## Formation energy and maximum atomic spin moment, computed for crystals that contain copper

We calculated formation energy and maximum atomic spin moment for 10 crystals that contain copper with PBEsol, using VASP, and put the results in the table below.

| crystal | structure | formation energy (eV/atom) | max. spin moment of an atom (μB) |
|---|---|---|---|
| Co2CuRu | C2/m | 0.24 | 1.2 |
| InCoCu | P6_3/mmc | 0.17 | 1.2 |
| MnCrInCu | P4mm | 0.39 | 3.4 |
| AlCuSn2O6 | Pmm2 | −1.49 | 0.1 |
| Cu2SnO4 | Pbam | −0.96 | 0.6 |
| Al2Co2NiCu | P-4m2 | 0.18 | 1.6 |
| MnCoCu3Pd3 | P-4m2 | −0.01 | 3.8 |
| VGaCu4O8 | I-4m2 | −1.22 | 0.4 |
| AlInCu2Sn2O8 | C2/m | −1.49 | 0.2 |
| NiCu9 | P-6m2 | 0.01 | 0.1 |

Roughly speaking, crystals with a larger maximum atomic spin moment tend to have a higher formation energy too. One exception is MnCoCu3Pd3 against Co2CuRu: MnCoCu3Pd3 has the larger maximum atomic spin moment (3.8 μB versus 1.2 μB), but its formation energy is lower, −0.01 eV/atom versus 0.24 eV/atom.